Worked example: maximum atomic spin moment and gap between filled and empty levels of point defects in crystals that contain chlorine

This exercise uses 7 point defects in crystals that contain chlorine. Their maximum atomic spin moment and gap between filled and empty levels come from calculations with HSE06 in the unnamed plane-wave code. Before these calculations, the structures had been relaxed with PBE.

| crystal | crystal structure | defect | max. spin moment of an atom (μB) | gap between filled and empty levels (eV) |
|---|---|---|---|---|
| NaLiBrCl | R3m | S-doped, −1.5% biaxial strain in the (0001) plane, cell of 28 atoms | 0.57 | 0.00 |
| CaClF | P6_3/mmc | Ca vacancy, cell of 23 atoms | 0.25 | 0.00 |
| BaSrCa2N2Cl2 | R3m | Te-doped, cell of 32 atoms | 0.22 | 0.00 |
| PbSbClO2 | Cmcm | Ga-doped, cell of 30 atoms | 0.20 | 1.65 |
| LiAgCl2 | Pmn2_1 | H interstitial, +0.5% biaxial strain in the (001) plane, cell of 33 atoms | 0.20 | 1.33 |
| La2SbClF2 | P4mm | F vacancy, cell of 23 atoms | 0.05 | 0.45 |
| Ba2BiSbCl2O4 | Amm2 | Cl vacancy (21-fold site), cell of 29 atoms | 0.02 | 0.69 |

Split the table in two. The 3 crystals that contain antimony have a mean gap between filled and empty levels of 0.93 eV. The rest have 0.33 eV. The gap between filled and empty levels and the maximum atomic spin moment mostly move in opposite ways. A crystal with a larger gap between filled and empty levels usually has a smaller maximum atomic spin moment. Compare Ga-doped PbSbClO2 and the Cl vacancy in Ba2BiSbCl2O4. The gap between filled and empty levels is larger for Ga-doped PbSbClO2, 1.65 eV against 0.69 eV. Still, the maximum atomic spin moment of Ga-doped PbSbClO2 is larger, 0.20 μB against 0.02 μB.